**Table of formation energy, density of states near the Fermi level and volume per atom for crystals of four elements**

For 10 crystals of four elements, the formation energy, density of states near the Fermi level and volume per atom were calculated with r2SCAN, using the unnamed code, and are collected in the table below.

| crystal | structure | formation energy (eV/atom) | DOS within 0.2 eV of the Fermi level (states/eV per atom) | volume per atom (Å³) |
|---|---|---|---|---|
| SrEuCuO4 | I4mm | -2.2286 | 0.92 | 12.6 |
| TiFe2BiO6 | R3 | -1.9153 | 0.47 | 11.6 |
| TiTa2CN2 | Pm | -1.0514 | 0.34 | 11.3 |
| Ta2WCN2 | P3m1 | -0.9018 | 0.08 | 10.7 |
| ZrNbMo2N4 | P2/m | -0.8848 | 0.31 | 10.7 |
| Ti4V2CN | P-3m1 | -0.6566 | 1.05 | 13.0 |
| ZrTiSi2Ge2 | F222 | -0.4480 | 0.34 | 16.2 |
| Ni3IrSiGe3 | Pm | -0.3535 | 0.28 | 13.6 |
| Ni2Ir2SiGe | P4mm | -0.3128 | 0.84 | 12.7 |
| HgGeTeS | P4/mmm | 0.0209 | 0.24 | 24.5 |

As a tendency, a higher formation energy goes with a larger volume per atom. A few crystals may depart from it. Not every pair follows the tendency. ZrNbMo2N4 has the higher formation energy (-0.8848 eV/atom, compared with -2.2286 eV/atom for SrEuCuO4), yet its volume per atom is smaller (10.7 Å³, compared with 12.6 Å³). The 4 crystals that contain germanium have a mean volume per atom of 16.8 Å³. For the others, the mean is 11.7 Å³.